Films that contain tin, minimum direct gap, electron affinity and ionisation energy

Data: minimum direct gap, electron affinity and ionisation energy of 7 films that contain tin, each value calculated in CP2K with PBEsol. The crystal structures had been relaxed with PBE beforehand.

\begin{tabular}{lrrrrr}
\hline
crystal & crystal structure & film & minimum direct gap (eV) & electron affinity (eV) & ionisation energy (eV) \\
\hline
Si2Ge3Sn(11-20) & P3m1 & 6.1 Å, H-capped & 1.4 & 3.1 & 4.4 \\
Ge3Sn(11-20) & R3m & 6.4 Å, H-capped & 1.2 & 3.7 & 4.6 \\
SrSnSe2(11-20) & R-3m & 4.4 Å & 2.0 & 2.5 & 4.5 \\
SnSe(001) & rock salt & 12.1 Å & 0.4 & 3.8 & 4.2 \\
MgSn2O3(010) & P2\_1/m & 4.0 Å & 2.4 & 2.5 & 4.8 \\
ZnSnO3(0001) & R-3 & 9.5 Å & 1.8 & 5.2 & 7.1 \\
CdSnO3(001) & C2/m & 7.2 Å & 1.2 & 6.5 & 7.7 \\
\hline
\end{tabular}

The minimum direct gap ranges from 0.4 eV for SnSe(001) to 2.4 eV for MgSn2O3(010). In most cases, a crystal whose minimum direct gap is larger has a smaller electron affinity. Compare ZnSnO3(0001) with Ge3Sn(11-20): the minimum direct gap is 1.8 eV and 1.2 eV, so ZnSnO3(0001) has the larger minimum direct gap. The electron affinity of ZnSnO3(0001) (5.2 eV) is nevertheless larger than that of Ge3Sn(11-20) (3.7 eV).